Calculated minimum optical phonon frequency, bulk modulus and mean nearest-neighbour distance of crystals that contain tin

The table covers 11 crystals that contain tin. Its columns give the minimum optical phonon frequency, bulk modulus and mean nearest-neighbour distance, as calculated with PET-MAD-S 1.6 in UPET.

| crystal | structure | min. optical phonon at Γ (cm⁻¹) | bulk modulus (GPa) | mean nearest-neighbour distance (Å) |
|---|---|---|---|---|
| Si2Ge3SnN8 | C2 | 132 | 213.5 | 1.78 |
| TiSnO3 | P2_1/m | 54 | 34.7 | 1.89 |
| Sn3N4 | P31c | 66 | 118.9 | 2.03 |
| PtSnO2 | R-3m | 90 | 139.1 | 2.07 |
| Cu5AuSn6 | C2/m | 38 | 83.8 | 2.60 |
| Sn4TeSe2S5 | Cm | 54 | 42.1 | 2.64 |
| CuAg2Sn | Pmm2 | 56 | 90.6 | 2.84 |
| MgSnTeSe | P4/mmm | -108 | 48.7 | 2.97 |
| Ge3SnTe4 | C2/m | -82 | 42.2 | 2.97 |
| LaPt2Sn | P4/mmm | -56 | 102.1 | 3.04 |
| LaPd2Sn | P4/mmm | -43 | 81.8 | 3.04 |

Most crystals with a higher minimum optical phonon frequency show a smaller mean nearest-neighbour distance. PtSnO2 goes against this tendency when set beside TiSnO3. Its minimum optical phonon frequency is higher (90 cm⁻¹ against 54 cm⁻¹). Its mean nearest-neighbour distance is larger (2.07 Å against 1.89 Å). The minimum optical phonon frequency ranges from -108 cm⁻¹ for MgSnTeSe to 132 cm⁻¹ for Si2Ge3SnN8.

An imaginary phonon frequency appears in the table as a negative value. Where one occurs, the structure is not stable in its present form.